Below you will find substitution energy and density of states near the Fermi level of 19 point defects in crystals that contain scandium. The numbers come from r2SCAN calculations run in VASP.

| crystal | crystal structure | defect | substitution energy (eV) | DOS within 0.4 eV of the Fermi level (states/eV per atom) |
|---|---|---|---|---|
| ScN | rock salt | Pb-doped, cell of 32 atoms | 7.7 | 0.14 |
| ScB2 | P6/mmm | Ga-doped, cell of 24 atoms | 2.3 | 0.29 |
| ScS | rock salt | Br-doped, cell of 32 atoms | 2.2 | 0.53 |
| ScAuSi | P-6m2 | In-doped, cell of 24 atoms | 2.1 | 0.43 |
| ScInTe2 | R3m | Bi-doped, cell of 28 atoms | 1.6 | 0.14 |
| Sc2C | CdI2 type | B-doped, cell of 27 atoms | 1.5 | 0.74 |
| ScTe | NiAs type | Ti-doped, cell of 36 atoms | 1.1 | 0.74 |
| ThSc3As4 | Pm-3m | Sr-doped, cell of 32 atoms | 0.9 | 0.20 |
| ScAl2 | cubic Laves | Cd-doped, cell of 24 atoms | 0.8 | 0.54 |
| ScNi2 | cubic Laves | Cu-doped, cell of 24 atoms | 0.4 | 0.73 |
| Sc5Ge3 | P6_3/mcm | Zr-doped, cell of 32 atoms | 0.3 | 0.60 |
| Sc5Si3 | P6_3/mcm | Hf-doped, cell of 48 atoms | 0.3 | 0.61 |
| Sc4GaPt3 | R-3m | Si-doped, cell of 32 atoms | 0.2 | 0.55 |
| Mg2Sc6O | Fm-3m | Ni-doped, cell of 36 atoms | 0.1 | 1.01 |
| ScAgSn | P-62m | Al-doped, cell of 27 atoms | 0.1 | 0.29 |
| ScOs2 | P6_3/mmc | Hf-doped, cell of 36 atoms | 0.0 | 0.85 |
| Sc2Al | P6_3/mmc | Ga-doped, cell of 36 atoms | -0.5 | 1.03 |
| ScAg | CsCl type | Au-doped, cell of 32 atoms | -1.3 | 0.83 |
| MgSc | CsCl type | Pb-doped, cell of 32 atoms | -1.3 | 0.95 |

Sorting by substitution energy mostly sorts by density of states near the Fermi level in reverse: crystals with a higher substitution energy generally show a lower density of states near the Fermi level. The trend breaks for B-doped Sc2C and Al-doped ScAgSn. With 1.5 eV against 0.1 eV, the substitution energy of B-doped Sc2C is higher, while its density of states near the Fermi level of 0.74 states/eV per atom is higher than the 0.29 states/eV per atom of Al-doped ScAgSn.

All defects here are neutral. Energies refer to atoms exchanged with the pure elements.